**Crystals of the CsCl type: calculated lattice parameter a and elastic constant C12**

The table contains 18 crystals of the CsCl type. For each crystal it shows the lattice parameter a and elastic constant C12, calculated with PBEsol in VASP.

```
crystal	a (Å)	C12 (GPa)
KCl	3.7397	6.84
NaCd	3.6800	21.74
NaZn	3.5388	21.96
NaHg	3.6484	22.91
InPb	3.8227	47.83
MgTi	3.3247	69.96
ZrV	3.3109	86.28
YRh	3.3816	100.14
TiBe	2.9049	103.48
ZrCu	3.2270	120.73
HfRu	3.2028	121.65
VMn	2.8372	132.51
RuGe	2.9989	137.77
CoGe	2.8812	156.59
FeSi	2.7329	157.76
LuIr	3.3156	166.83
NbCo	3.0512	182.45
TiPt	3.1399	222.65
```

The elastic constant C12 is highest for TiPt, at 222.65 GPa, and lowest for KCl, at 6.84 GPa. In general, the lattice parameter a is smaller where the elastic constant C12 is higher, although there are exceptions. LuIr and TiBe do not follow this tendency. LuIr has the higher elastic constant C12 (166.83 GPa against 103.48 GPa), but its lattice parameter a is larger (3.3156 Å against 2.9049 Å). Averaged over the 3 crystals that contain sodium, the elastic constant C12 is 22.20 GPa. Averaged over the rest, it is 120.90 GPa. The series NaZn 21.96 GPa, NaCd 21.74 GPa, NaHg 22.91 GPa differs in one element only, which moves down a group of the periodic table. Along the series the elastic constant C12 goes up at some steps and down at others.